The table below lists the maximum atomic spin moment and density of states near the Fermi level of 9 crystals that contain palladium. I calculated all values with TPSS in VASP. I did not relax the structures again, as this had been done beforehand with PBEsol.

| crystal | structure | max. spin moment of an atom (μB) | DOS within 0.2 eV of the Fermi level (states/eV per atom) |
|---|---|---|---|
| Ni3Pd | Pmmm | 0.717 | 1.5 |
| CoNi2Pd | Pmm2 | 1.837 | 1.3 |
| Fe3Pd2 | I4/mmm | 2.831 | 0.7 |
| FePd | P-3m1 | 2.830 | 0.9 |
| CoNi6Pd | Pmm2 | 1.847 | 1.6 |
| MnPd2Ge | Heusler | 3.788 | 0.5 |
| FePd | NiAs type | 2.889 | 0.8 |
| Fe3PdN | Pm-3m | 2.573 | 0.8 |
| MnFePdPt | Pmmm | 3.603 | 1.0 |

- The density of states near the Fermi level ranges from 0.5 states/eV per atom for MnPd2Ge up to 1.6 states/eV per atom for CoNi6Pd.
- The density of states near the Fermi level and the maximum atomic spin moment tend to move in opposite directions: where the density of states near the Fermi level is higher, the maximum atomic spin moment is mostly smaller.
- I note an exception in MnFePdPt and Fe3PdN: MnFePdPt has the higher density of states near the Fermi level (1.0 states/eV per atom, against 0.8 states/eV per atom for Fe3PdN), while its maximum atomic spin moment of 3.603 μB is larger than the 2.573 μB of Fe3PdN.